### Calculated elastic constant C11, lattice parameter a, Debye temperature and longitudinal speed of sound, crystals of space group P6_3/mmc that contain aluminium

The elastic constant C11, lattice parameter a, Debye temperature and longitudinal speed of sound given here for 12 crystals of space group P6_3/mmc that contain aluminium came from PET-MAD-S 1.6 calculations run in UPET.

```
crystal    C11 (GPa)  a (Å)  elastic Debye temperature (K)  longitudinal speed of sound (km/s)
AlInS3        122.72  3.939                          353.9                                 5.8
AlW3C2        369.52  3.049                          431.2                                 5.5
Al            139.07  2.820                          446.3                                 6.8
Ta3Al3C5      412.83  3.270                          575.9                                 6.5
TiAlMo2C2     309.42  2.991                          578.7                                 7.0
AlCuO2        307.93  2.853                          657.5                                 7.7
TiNb2AlC2     366.10  3.102                          663.4                                 7.8
LaAl3C3       286.10  3.482                          694.0                                 8.0
LuAl3C3       338.33  3.381                          703.5                                 7.7
Nb3Al3C5      402.61  3.277                          722.0                                 8.3
Ti2Al3C4      388.14  3.241                          910.9                                 9.8
ScAl3C3       339.87  3.348                          918.9                                10.0
```

In most pairs of crystals, the one with the higher Debye temperature also had the higher longitudinal speed of sound. Not every pair followed it. LuAl3C3 had a higher Debye temperature than TiNb2AlC2 (703.5 K against 663.4 K), but a longitudinal speed of sound of 7.7 km/s, which was lower than the 7.8 km/s of TiNb2AlC2. Of all entries, ScAl3C3 had the highest longitudinal speed of sound, at 10.0 km/s, and AlW3C2 the lowest, at 5.5 km/s.